**Calculated effective hole mass, band gap and effective electron mass of crystals that contain bromine**

In the following table I have gathered the effective hole mass, band gap and effective electron mass of 6 crystals that contain bromine, which were obtained from r2SCAN+D3(BJ) calculations carried out in GPAW. All calculations were done on structures that had previously been relaxed with PBE+D3(BJ).

```
crystal   structure  hole mass (mₑ)  band gap (eV)  electron mass (mₑ)
Be4I5Br3         P1             2.7           4.70                 0.8
BeBr2          Ibam             2.5           5.94                 0.5
BrF3         Cmc2_1             2.1           2.50                 1.5
SnPbBr6          R3             1.6           1.86                 1.2
BiBrO        P4/nmm             1.0           2.52                 0.4
CdHgBr4       P-4m2             0.8           2.16                 0.3
```

The band gap ranges from 1.86 eV for SnPbBr6, which has the smallest band gap, up to 5.94 eV for BeBr2, which has the largest band gap. Crystals with a larger band gap tend to have a larger effective hole mass as well, although this is a general tendency and not a strict rule. Not all crystals fit this pattern, as the case of BeBr2 and Be4I5Br3 shows: the band gap of BeBr2 is larger (5.94 eV against 4.70 eV), while its effective hole mass is smaller (2.5 mₑ against 2.7 mₑ). In terms of band gap, BrF3 and BiBrO are almost the same (2.50 eV against 2.52 eV), whereas their effective hole mass is clearly different (2.1 mₑ against 1.0 mₑ).